## Density and lattice parameter a for a set of crystals of space group P2 that contain silicon

For 12 crystals of space group P2 that contain silicon, the density and lattice parameter a below were calculated with PET-OMat-S in UPET. The formula alone fixes the mean atomic mass, so it is not a result of the calculations.

```
crystal      density (g/cm³)   a (Å)  mean atomic mass (u)
HfTa2Si2Ge4           10.033  4.9788                 98.56
HfTiTa2Si8             7.530  4.8990                 67.74
TiTaWSi6               7.592  4.7293                 64.57
TaVSi4                 6.892  4.6873                 57.37
TaVMoSi6               6.682  4.6692                 55.15
TiTaNbSi6              6.210  4.7808                 54.47
HfMn3Fe3Si6            6.921  4.9140                 52.26
SiGePbO6               4.150  5.4554                 44.88
TiNbVSi6               4.766  4.7045                 40.03
ZrTiVSi6               4.545  4.7752                 39.84
HfSi3O8                6.058  4.3979                 32.56
Na6WSiO8               4.031  5.3378                 29.87
```

Across this table, lattice parameter a and density vary without a clear connection. TiTaWSi6 and TiNbVSi6 have nearly the same lattice parameter a (4.7293 Å and 4.7045 Å), but their density differs clearly: 7.592 g/cm³ against 4.766 g/cm³.